# Crystals of three elements: maximum zone-centre phonon frequency without LO shift and formation energy

The table below lists the maximum zone-centre phonon frequency without LO shift and formation energy of 14 crystals of three elements, calculated with MACE-MPA-0 in MACE. The mean atomic mass is not a result of the calculations. It follows directly from the chemical formula.

| crystal | structure | mean atomic mass (u) | max. phonon at Γ, no LO shift (cm⁻¹) | formation energy (eV/atom) |
|---|---|---|---|---|
| InCd2P | Cmcm | 92.7 | 235 | 0.0633 |
| TiNbCo4 | F-43m | 62.8 | 345 | -0.2310 |
| In2Cu2O5 | P6_3/mmc | 48.5 | 621 | -1.0874 |
| Li2SeO4 | Cmcm | 22.4 | 820 | -1.5355 |
| Ni2PdPt | P4/mmm | 104.7 | 223 | -0.0331 |
| MgSnTe2 | P4/mmm | 99.6 | 94 | -0.5385 |
| Ti7NbC4 | R3m | 39.7 | 667 | -0.6562 |
| NaAu3Se2 | P-3m1 | 128.6 | 230 | -0.2938 |
| Au2PdSn3 | P-3m1 | 142.7 | 174 | -0.2989 |
| SiGe3Sn2 | P3m1 | 80.6 | 304 | 0.0726 |
| TiCo2Ag | P4/mmm | 68.4 | 260 | 0.0263 |
| AlIn5N6 | Pmm2 | 57.1 | 650 | -0.1686 |
| NaInO | P4_222 | 51.3 | 405 | -0.8211 |
| TaRuN2 | P-6 | 77.5 | 468 | -0.4156 |

The maximum zone-centre phonon frequency without LO shift is highest for Li2SeO4 and lowest for MgSnTe2, at 820 cm⁻¹ and 94 cm⁻¹ respectively. Crystals with a higher maximum zone-centre phonon frequency without LO shift tend to have a lower mean atomic mass. An exception: NaAu3Se2 has a higher maximum zone-centre phonon frequency without LO shift than MgSnTe2 (230 cm⁻¹ and 94 cm⁻¹), but the mean atomic mass of NaAu3Se2, 128.6 u, is higher than that of MgSnTe2, 99.6 u. For the 3 entries that contain oxygen, the maximum zone-centre phonon frequency without LO shift averages 615 cm⁻¹. For all other entries it averages 332 cm⁻¹.